**Summary of minimum direct gap and mean nearest-neighbour distance across crystals that contain nitrogen**

Below are 10 crystals that contain nitrogen with their minimum direct gap and mean nearest-neighbour distance. All values were calculated with LDA in SIESTA.

| crystal | minimum direct gap (eV) | mean nearest-neighbour distance (Å) |
|---|---|---|
| Al2GaN3 (P3m1) | 3.27 | 1.89 |
| ZnSiN2 (R-3m) | 3.05 | 1.97 |
| Ge3N4 (Fd-3m) | 2.05 | 1.93 |
| Sc2GaInN4 (P2/m) | 1.80 | 2.20 |
| InAlN2 (I-42d) | 1.72 | 1.95 |
| Sc3GaN4 (R-3m) | 1.46 | 2.18 |
| MgTiN2 (R-3m) | 1.41 | 2.09 |
| AlGaIn2N4 (R3m) | 0.54 | 1.98 |
| AlGaIn3N5 (R3m) | 0.44 | 2.00 |
| CaMg2PN (P4/mmm) | 0.28 | 2.30 |

In most cases a larger minimum direct gap goes with a smaller mean nearest-neighbour distance, although there are exceptions. The trend breaks down for Sc2GaInN4 and AlGaIn2N4. Although Sc2GaInN4 has the larger minimum direct gap of the two (1.80 eV and 0.54 eV), its mean nearest-neighbour distance is larger than that of AlGaIn2N4 (2.20 Å and 1.98 Å). Comparing Sc3GaN4 with AlGaIn3N5 turns up another exception. The minimum direct gap of Sc3GaN4 is larger at 1.46 eV, against 0.44 eV for AlGaIn3N5, whereas its mean nearest-neighbour distance is larger, at 2.18 Å against 2.00 Å. Of all the crystals here, Al2GaN3 has the largest minimum direct gap (3.27 eV) and CaMg2PN the smallest (0.28 eV).